The mean nearest-neighbour distance, band gap and density tabulated here were calculated for 13 crystals that contain rubidium. The calculations used r2SCAN and were run in VASP. The mean atomic mass is not a calculated result but follows directly from the chemical formula.

| crystal | structure | mean nearest-neighbour distance (Å) | band gap (eV) | mean atomic mass (u) | density (g/cm³) |
|---|---|---|---|---|---|
| Rb12IBr10Cl | C2/m | 3.53 | 4.5 | 83 | 3.9 |
| RbN3 | R-3m | 1.64 | 4.5 | 32 | 2.3 |
| Rb3BiCl6 | Fm-3m | 3.01 | 4.4 | 68 | 3.0 |
| Rb2Li2SeS | P2_1/m | 2.81 | 3.2 | 49 | 3.3 |
| RbHf2AlO6 | P4/mmm | 2.02 | 3.0 | 57 | 6.6 |
| CsRbS | P4/nmm | 3.26 | 2.5 | 83 | 3.5 |
| CsRbS3 | Cmc2_1 | 2.60 | 1.7 | 63 | 3.2 |
| RbKS3 | Cmc2_1 | 2.54 | 1.7 | 44 | 2.5 |
| RbTlO2 | R-3m | 2.46 | 1.3 | 80 | 7.9 |
| Rb2Co3S4 | Fmmm | 2.46 | 1.2 | 53 | 4.0 |
| Cs3RbO2 | R-3m | 2.82 | 1.1 | 86 | 4.3 |
| Rb2CuSbCl6 | Fm-3m | 2.73 | 0.8 | 57 | 3.5 |
| RbCdSb | P4/nmm | 3.22 | 0.0 | 107 | 5.1 |

The largest mean nearest-neighbour distance in the table belongs to Rb12IBr10Cl (3.53 Å). The smallest mean nearest-neighbour distance belongs to RbN3 (1.64 Å). On balance, a higher mean atomic mass goes with a larger mean nearest-neighbour distance in this set. One departure from the trend involves RbTlO2 and Rb2Li2SeS. The mean atomic mass is 80 u for RbTlO2 and 49 u for Rb2Li2SeS, whereas the mean nearest-neighbour distance is 2.46 Å and 2.81 Å respectively, so the mean nearest-neighbour distance of RbTlO2 is smaller despite its higher mean atomic mass.